Fermi velocity and density of states near the Fermi level: calculated values for crystals of three elements

The table lists the Fermi velocity and density of states near the Fermi level of 18 crystals of three elements, calculated with vdW-DF-C09 in SIESTA. The structures were not relaxed with the method used here but were obtained earlier with PBE.

```
crystal,mean Fermi velocity (×10⁵ m/s),DOS within 0.2 eV of the Fermi level (states/eV per atom)
ZrHfN2 (P4/mmm),10.3,0.31
LuInAu2 (Heusler),9.0,0.42
LuInAg2 (Heusler),7.7,0.36
GaInSe2 (P4/mmm),7.7,0.42
ZrTiN2 (P4/mmm),7.3,0.42
LuInCu2 (Heusler),7.2,0.35
TiSiGe (Imm2),5.7,0.52
ZnCdTe2 (R-3m),5.2,0.46
ZrMoN2 (P4/mmm),5.0,0.66
CoNiAs2 (P-3m1),4.3,0.70
CoPdPt (I4mm),3.7,0.99
TaNbC2 (P-6m2),3.5,0.84
FeNiPt2 (P4/mmm),3.5,0.87
TaNbP2 (P-6m2),3.3,0.19
FeCo2Ni (P4/mmm),3.2,0.96
HgPd2Pt (C2/m),3.1,0.93
CoNiPd (I4mm),3.0,1.13
AlWN2 (P3m1),2.4,0.69
```

ZrHfN2 has the highest Fermi velocity in the table (10.3 ×10⁵ m/s). The lowest Fermi velocity is found for AlWN2 (2.4 ×10⁵ m/s). Crystals with a higher Fermi velocity tend to have a lower density of states near the Fermi level.

The tendency does not hold for TiSiGe and TaNbP2. The Fermi velocity of TiSiGe, 5.7 ×10⁵ m/s, is higher than that of TaNbP2, 3.3 ×10⁵ m/s, but its density of states near the Fermi level, 0.52 states/eV per atom, is higher than the 0.19 states/eV per atom of TaNbP2. Another exception is CoPdPt. Its Fermi velocity of 3.7 ×10⁵ m/s is higher than the 2.4 ×10⁵ m/s of AlWN2, yet its density of states near the Fermi level, 0.99 states/eV per atom, is higher than that of AlWN2 (0.69 states/eV per atom). In the series LuInCu2 7.2 ×10⁵ m/s, LuInAg2 7.7 ×10⁵ m/s, LuInAu2 9.0 ×10⁵ m/s, one element is replaced at each step by the next element down its group, and the Fermi velocity increases every time.